The following table gives density of states near the Fermi level and substitution energy for 12 point defects in crystals that contain tantalum, as calculated by GPAW 26.7.0 at the PBEsol level.

```
crystal    crystal structure                             defect  DOS within 0.4 eV of the Fermi level (states/eV per atom)  substitution energy (eV)
TaW                     P2/m          V-doped, cell of 32 atoms                                                      0.745                     0.107
TaSe2                      –  Nb-doped, sheet, cell of 36 atoms                                                      0.457                    -0.246
TaNbN                   P3m1          W-doped, cell of 27 atoms                                                      0.430                     1.360
Ta2Nb2C3                 R3m          V-doped, cell of 28 atoms                                                      0.386                     0.397
Ta2VC3                  Immm         Pb-doped, cell of 30 atoms                                                      0.382                     8.015
TaSiC2                  P3m1         Bi-doped, cell of 36 atoms                                                      0.345                     2.910
TaNbC2                  R-3m          W-doped, cell of 32 atoms                                                      0.340                     1.624
TaGe2                 P6_222         Bi-doped, cell of 27 atoms                                                      0.331                     2.095
TaAl5CuMo             P4/mmm         Sn-doped, cell of 32 atoms                                                      0.313                     0.378
Ta3SiGe5                  C2         Zr-doped, cell of 27 atoms                                                      0.310                    -0.913
TiTa2C3               I4/mmm         Nb-doped, cell of 30 atoms                                                      0.307                     0.710
ZrTaC2                 P-3m1         Hf-doped, cell of 36 atoms                                                      0.251                    -0.128
```

No clear dependence of substitution energy on density of states near the Fermi level is apparent in these data. For V-doped Ta2Nb2C3 and Pb-doped Ta2VC3, density of states near the Fermi level is nearly the same, 0.386 states/eV per atom and 0.382 states/eV per atom. Substitution energy, at 0.397 eV and 8.015 eV, is clearly different. Each defect is neutral, and its energy is computed for atoms exchanged with the pure elements.